### Calculated work function and density of states near the Fermi level of films with (11-20) faces

The table below lists the work function and density of states near the Fermi level of 12 films with (11-20) faces, all calculated with PBEsol in GPAW 26.7.0. Before these calculations, the structures had been relaxed with another method, PBE.

```
crystal	crystal structure	film	work function (eV)	DOS within 0.2 eV of the Fermi level (states/eV per atom)
CoCu(11-20)	WC type	3.7 Å	3.80	1.081
GaHg2PtPb2(11-20)	R-3m	9.5 Å	4.19	0.413
CoAuSi4(11-20)	R-3m	3.9 Å	4.65	0.509
Co2PBr(11-20)	P-6m2	4.9 Å	4.73	1.070
ZrTe(11-20)	WC type	11.4 Å	3.69	0.588
TiSiN2(11-20)	R-3m	8.3 Å	4.23	0.394
VB2(11-20)	P6/mmm	6.0 Å	5.40	0.343
ScAlAs2(11-20)	R-3m	5.7 Å	4.17	0.514
NbN(11-20)	WC type	8.9 Å	4.14	0.571
AlNiCu(11-20)	P3m1	6.7 Å	4.50	0.808
Bi(11-20)	R-3m	13.7 Å	3.92	0.305
HfMoCN(11-20)	P3m1	9.0 Å	4.07	0.590
```

We looked for a connection between work function and density of states near the Fermi level in these data but found none that is clear. Averaged over the 3 crystals that contain cobalt, the density of states near the Fermi level is 0.887 states/eV per atom. For the remaining crystals the average is 0.503 states/eV per atom. CoCu(11-20) stands out with the highest density of states near the Fermi level in the table (1.081 states/eV per atom), while the lowest density of states near the Fermi level belongs to Bi(11-20) (0.305 states/eV per atom).